# Calculated mean nearest-neighbour distance, formation energy and transverse speed of sound for crystals of two elements

Calculated values of the mean nearest-neighbour distance, formation energy and transverse speed of sound for 13 crystals of two elements are collected in the table. The calculations used r2SCAN in VASP.

| crystal | structure | mean nearest-neighbour distance (Å) | formation energy (eV/atom) | transverse speed of sound (km/s) |
|---|---|---|---|---|
| Si5C | P3m1 | 2.129 | 0.265 | 5.4 |
| Ni3Ru | Cu3Au type | 2.517 | 0.200 | 3.2 |
| Cu2Ge | antifluorite | 2.436 | 0.149 | 1.8 |
| Sc7Ti | P-6m2 | 3.156 | 0.047 | 3.1 |
| SiGe | P6_3mc | 2.394 | 0.023 | 4.0 |
| AlAg | R-3m | 2.790 | −0.020 | 2.0 |
| Au2Pb | cubic Laves | 3.008 | −0.066 | 1.2 |
| VRu | Imma | 2.541 | −0.278 | 3.5 |
| LiH | rock salt | 2.004 | −0.492 | 7.5 |
| HfSi2 | Cmcm | 2.553 | −0.558 | 3.5 |
| ThAu | Cmcm | 3.022 | −0.691 | 1.3 |
| Al2Pt | antifluorite | 2.555 | −0.978 | 2.4 |
| PbF2 | fluorite | 2.563 | −2.586 | 1.8 |

LiH has the highest transverse speed of sound in the table, 7.5 km/s, and Au2Pb the lowest, 1.2 km/s. A higher transverse speed of sound mostly goes with a smaller mean nearest-neighbour distance in this table. Compare Sc7Ti with Cu2Ge. The transverse speed of sound of Sc7Ti is higher (3.1 km/s against 1.8 km/s), while its mean nearest-neighbour distance is larger (3.156 Å against 2.436 Å).